### Calculated formation energy, elastic constant C33 and elastic constant C11 for crystals of three elements

This table lists the formation energy, elastic constant C33 and elastic constant C11 of 13 crystals of three elements, calculated with PW91 in SIESTA.

```
crystal  structure  formation energy (eV/atom)  C33 (GPa)  C11 (GPa)
KMgBi       P4/nmm                      -0.548       32.1         49
KBiTe2        R-3m                      -0.676       42.9         52
KMgSb       P4/nmm                      -0.661       34.4         54
TlBiTe2       R-3m                      -0.330       36.5         60
KMgAs       P4/nmm                      -0.775       37.6         66
KMgP        P4/nmm                      -0.745       43.8         76
LaZnPt2     P4/mmm                      -0.699      210.3        124
GaBP2          R3m                      -0.188      256.2        192
MgGeN2        P3m1                      -0.500      260.1        220
ScInN2      P4/mmm                      -0.965      275.3        350
Sc2InN3     I4/mmm                      -1.429      318.3        370
Sc2InN3      P-3m1                      -1.397      361.7        371
NbMoN2       P-6m2                      -0.854      591.1        564
```

The elastic constant C33 and the elastic constant C11 broadly increase together: where the elastic constant C33 is higher, the elastic constant C11 is usually higher. KBiTe2 and TlBiTe2 run against the tendency: with an elastic constant C33 of 42.9 GPa against 36.5 GPa, KBiTe2 has the higher elastic constant C33, whereas its elastic constant C11, 52 GPa against 60 GPa, is lower. The elastic constant C11 ranges from 49 GPa for KMgBi to 564 GPa for NbMoN2. The 5 crystals that contain nitrogen have a mean elastic constant C11 of 375 GPa, compared with 84 GPa for the others.